In this table you will find 9 crystals that contain lead. I computed their formation energy, maximum atomic spin moment and band gap on the k-point mesh with PBE+U, running VASP. Zero stands for any gap under 0.1 eV.

| crystal | formation energy (eV/atom) | max. spin moment of an atom (μB) | gap on the k-point mesh (eV) |
|---|---|---|---|
| Gd2Cu2Pb (P4/mbm) | −0.333 | 6.98 | 0.00 |
| FeMoPb2O6 (C2/m) | −1.721 | 4.30 | 0.38 |
| VPb2O2F5 (P-1) | −2.620 | 0.00 | 2.61 |
| Gd3Cu8Pb4 (P6_3mc) | −0.137 | 6.97 | 0.00 |
| La3Cr5PbO14 (P321) | −2.522 | 2.92 | 0.72 |
| NaMnPbO4 (Cmcm) | −1.621 | 2.01 | 0.56 |
| La3MnPbO8 (Cmcm) | −2.940 | 1.96 | 1.46 |
| ZrCrPb2O6 (Pmm2) | −2.328 | 2.11 | 0.88 |
| CrPbBO4 (Pnma) | −2.344 | 2.94 | 2.67 |

If I compare two crystals from the table, the one with the larger band gap on the k-point mesh more often than not has the lower formation energy. Not every pair fits. For CrPbBO4 and La3MnPbO8 the band gap on the k-point mesh is 2.67 eV and 1.46 eV, the formation energy −2.344 eV/atom and −2.940 eV/atom, so CrPbBO4 has the higher formation energy in spite of its larger band gap on the k-point mesh.